### Table: minimum optical phonon frequency, maximum zone-centre phonon frequency without LO shift and volume per atom of crystals that contain tungsten

Below are 10 crystals that contain tungsten. Their minimum optical phonon frequency, maximum zone-centre phonon frequency without LO shift and volume per atom come from calculations with PET-MAD-S 1.6, run in UPET. The mean atomic mass follows from the formula alone. No calculation of the crystal is needed for it.

| crystal | structure | min. optical phonon at Γ (cm⁻¹) | mean atomic mass (u) | max. phonon at Γ, no LO shift (cm⁻¹) | volume per atom (Å³) |
|---|---|---|---|---|---|
| CuWPb2S6 | I4/m | -48 | 85.4 | 418 | 20.64 |
| W2MoN3 | P3m1 | 30 | 84.3 | 728 | 11.84 |
| HfWS5 | I4mm | -70 | 74.7 | 536 | 34.07 |
| VW2CN2 | Cm | 164 | 76.4 | 632 | 9.79 |
| AlW7 | P2/m | 81 | 164.2 | 325 | 15.77 |
| WMoN2 | C2/m | 104 | 77.0 | 634 | 9.99 |
| WMo2Se9 | P-3m1 | -61 | 90.5 | 303 | 29.27 |
| NbW6 | Fmmm | 49 | 170.8 | 198 | 16.22 |
| AgRu5WMo | Amm2 | 92 | 111.6 | 249 | 14.29 |
| Sr3WO6 | Fm-3m | -156 | 54.3 | 885 | 15.30 |

The minimum optical phonon frequency and the volume per atom tend to move in opposite directions. A crystal with a higher minimum optical phonon frequency usually has a smaller volume per atom. Not every pair fits. Compare CuWPb2S6 (minimum optical phonon frequency -48 cm⁻¹, volume per atom 20.64 Å³) with Sr3WO6 (minimum optical phonon frequency -156 cm⁻¹, volume per atom 15.30 Å³). The minimum optical phonon frequency is higher for CuWPb2S6, and yet the volume per atom is larger. HfWS5 has the largest volume per atom in the table, 34.07 Å³. At the other end, VW2CN2 has the smallest volume per atom, 9.79 Å³. Look for negative numbers among the phonon frequencies. They stand for imaginary frequencies, which mean that this form of the structure is not stable.